Computed shear modulus, formation energy, Poisson's ratio and transverse speed of sound for crystals of space group Amm2

Each row of the table is one of 14 crystals of space group Amm2. The columns give the shear modulus, formation energy, Poisson's ratio and transverse speed of sound. These are results of PET-OMAD-S calculations in UPET 0.3.1. Calculations of this kind do not show whether all of these crystals can be made. Some of them exist only on paper.

<table>
<tr><th>crystal</th><th>shear modulus (GPa)</th><th>formation energy (eV/atom)</th><th>Poisson's ratio</th><th>transverse speed of sound (km/s)</th></tr>
<tr><td>Ba2GeSn5</td><td>17</td><td>-0.49</td><td>0.2759</td><td>1.615</td></tr>
<tr><td>Al2In2SbAs2P</td><td>28</td><td>-0.23</td><td>0.2940</td><td>2.447</td></tr>
<tr><td>Al2InBSb2As2</td><td>31</td><td>0.06</td><td>0.2809</td><td>2.492</td></tr>
<tr><td>LaHfPt2</td><td>31</td><td>-0.97</td><td>0.3607</td><td>1.499</td></tr>
<tr><td>KBC7</td><td>66</td><td>-0.10</td><td>0.2283</td><td>5.884</td></tr>
<tr><td>Sc3CuAu2Si3</td><td>68</td><td>-0.81</td><td>0.2621</td><td>2.973</td></tr>
<tr><td>HfV3Si8</td><td>87</td><td>-0.46</td><td>0.2591</td><td>3.901</td></tr>
<tr><td>Ti4TaNbRu6</td><td>89</td><td>-0.59</td><td>0.3231</td><td>2.953</td></tr>
<tr><td>ScZr3B2C4</td><td>96</td><td>-0.71</td><td>0.2681</td><td>4.156</td></tr>
<tr><td>Mo6BC3</td><td>115</td><td>0.01</td><td>0.3379</td><td>3.483</td></tr>
<tr><td>V2Si3Ge</td><td>121</td><td>-0.44</td><td>0.2093</td><td>4.668</td></tr>
<tr><td>Mo3B2C</td><td>127</td><td>-0.14</td><td>0.3031</td><td>3.923</td></tr>
<tr><td>Ta5NbC3N3</td><td>157</td><td>-0.80</td><td>0.2641</td><td>3.496</td></tr>
<tr><td>TaNb2V3N6</td><td>182</td><td>-1.28</td><td>0.2538</td><td>4.532</td></tr>
</table>

No crystal in the table has a formation energy above that of Al2InBSb2As2, which is 0.06 eV/atom. No crystal has one below that of TaNb2V3N6, which is -1.28 eV/atom. In this table the formation energy and the shear modulus show no clear relation. 3 crystals in the table contain niobium. Their mean formation energy is -0.89 eV/atom. The mean for the others is -0.39 eV/atom.